The table below lists the electron affinity and minimum direct gap of 9 films that contain sulfur. All values were calculated with LDA in VASP. The geometries entering these calculations come from a prior relaxation with r2SCAN.

```
crystal         crystal structure    film  electron affinity (eV)  minimum direct gap (eV)
ReMoTe2S2(110)               Imm2  10.0 Å                    4.65                     0.32
Ag2S3(100)                   Fdd2  12.0 Å                    4.69                     0.97
Hg2TeS(11-20)                 R3m   4.4 Å                    4.30                     1.21
CdS(10-10)               wurtzite   7.1 Å                    4.69                     1.49
Pb2TeS(11-20)                R-3m   4.4 Å                    3.62                     1.56
Zn2TeS(11-20)                 R3m   6.1 Å                    3.96                     1.79
ZnS(110)              zinc blende   7.7 Å                    3.92                     2.34
SrS(001)                rock salt   9.0 Å                    2.37                     2.38
Li2S(11-20)              P6_3/mmc   9.7 Å                    2.13                     3.11
```

ZnS(110) and SrS(001) have nearly the same minimum direct gap (2.34 eV and 2.38 eV), but their electron affinity differs clearly: 3.92 eV for ZnS(110) and 2.37 eV for SrS(001). In most cases, a larger minimum direct gap goes together with a smaller electron affinity. CdS(10-10) is an exception to this trend: its minimum direct gap is larger than that of ReMoTe2S2(110) (1.49 eV against 0.32 eV), yet its electron affinity is larger (4.69 eV against 4.65 eV).